### Table of lattice parameter b and volume per atom for crystals of space group Cm that contain carbon

Each of the 7 crystals of space group Cm that contain carbon in the table was calculated with vdW-DF-cx in SIESTA 5.4.2, and the columns give the lattice parameter b and volume per atom that came out.

| crystal | b (Å) | volume per atom (Å³) |
|---|---|---|
| LaYC2I2 | 3.951 | 25.79 |
| Ge2Pb3C | 4.239 | 28.00 |
| Si3Ge2C | 3.658 | 17.56 |
| Si6SnC | 3.719 | 18.84 |
| Zr2Hf2CN3 | 3.236 | 11.99 |
| Ge2Sn3C | 4.100 | 24.87 |
| Si6GeC | 3.683 | 17.89 |

The volume per atom spans the range from 11.99 Å³ for Zr2Hf2CN3 to 28.00 Å³ for Ge2Pb3C. Crystals with a larger volume per atom tend to have a larger lattice parameter b as well, though this is not a strict rule. The tendency does not hold for LaYC2I2 and Ge2Sn3C. The volume per atom of LaYC2I2 is larger, 25.79 Å³ compared with 24.87 Å³, but its lattice parameter b, 3.951 Å, is smaller than that of Ge2Sn3C, 4.100 Å.